Crystals that contain selenium: formation energy, maximum zone-centre phonon frequency without LO shift, static permittivity and minimum direct gap

Each row of the table is one of 9 crystals that contain selenium. The columns give the formation energy, maximum zone-centre phonon frequency without LO shift, static permittivity and minimum direct gap from r2SCAN calculations. The unnamed code was used for all of them.

| crystal | structure | formation energy (eV/atom) | max. phonon at Γ, no LO shift (cm⁻¹) | static relative permittivity | minimum direct gap (eV) |
|---|---|---|---|---|---|
| MgCu2SiSe2S2 | Fmm2 | −0.75 | 467 | 9 | 1.670 |
| SnSe2 | I-42d | −0.39 | 243 | 10 | 1.697 |
| AlSe | Pnnm | −0.77 | 440 | 9 | 1.918 |
| NbCu3Se4 | P-43m | −0.61 | 316 | 7 | 1.982 |
| BeCdSeS | Pmm2 | −0.85 | 510 | 9 | 2.043 |
| CaMg2ZnCd2Se6 | Cm | −1.19 | 301 | 8 | 2.043 |
| Th2SeN2 | I4/mmm | −2.17 | 568 | 48 | 2.280 |
| AlGaCdSe4 | I-4 | −0.86 | 366 | 9 | 2.391 |
| Na3Y3Se5S | Cm | −2.03 | 244 | 13 | 2.773 |

Look at the minimum direct gap and the formation energy side by side. Where the minimum direct gap is larger, the formation energy is mostly lower. One exception is SnSe2 against MgCu2SiSe2S2. SnSe2 has the larger minimum direct gap (1.697 eV against 1.670 eV). Yet its formation energy is higher: −0.39 eV/atom against −0.75 eV/atom. SnSe2 has the highest formation energy here, −0.39 eV/atom. Th2SeN2 has the lowest, −2.17 eV/atom.